The table lists the calculated formation energy and minimum direct gap of 13 crystals that contain aluminium, obtained with PBE in the unnamed plane-wave code. The column of mean atomic mass comes from the formula, not from the calculations.

```
crystal                 formation energy (eV/atom)  mean atomic mass (u)  minimum direct gap (eV)
AlIn3B2P6 (Cm)                               -0.04                 48.24                     0.59
Sc4AlInN6 (C2/m)                             -1.33                 33.81                     1.14
TaNbAl2Pb4O12 (I4/mmm)                       -2.14                 67.43                     1.24
AlBiO3 (R32)                                 -1.84                 56.79                     1.30
YAlP2 (P3m1)                                 -0.74                 44.46                     1.65
YAl3In2N6 (P3m1)                             -0.58                 40.29                     1.69
Al2CuAuO4 (P-6m2)                            -1.95                 47.31                     2.07
Y2Al3BN6 (P3m1)                              -0.92                 29.47                     2.10
HfAl2PbO6 (P4/mmm)                           -2.44                 53.56                     3.02
TaAlO4 (Cmc2_1)                              -2.70                 45.32                     3.46
LiAlO2 (P6_3/mmc)                            -2.50                 16.48                     3.93
Al2O3 (R3m)                                  -2.89                 20.39                     4.01
LaYAl2O6 (R32)                               -3.26                 37.78                     4.59
```

Among these crystals, LaYAl2O6 has the largest minimum direct gap, at 4.59 eV, and AlIn3B2P6 the smallest minimum direct gap, at 0.59 eV. As a tendency, a smaller minimum direct gap is found together with a higher formation energy. One exception is Y2Al3BN6, whose formation energy (-0.92 eV/atom) is higher than that of TaNbAl2Pb4O12 (-2.14 eV/atom) while its minimum direct gap (2.10 eV) is larger than that of TaNbAl2Pb4O12 (1.24 eV).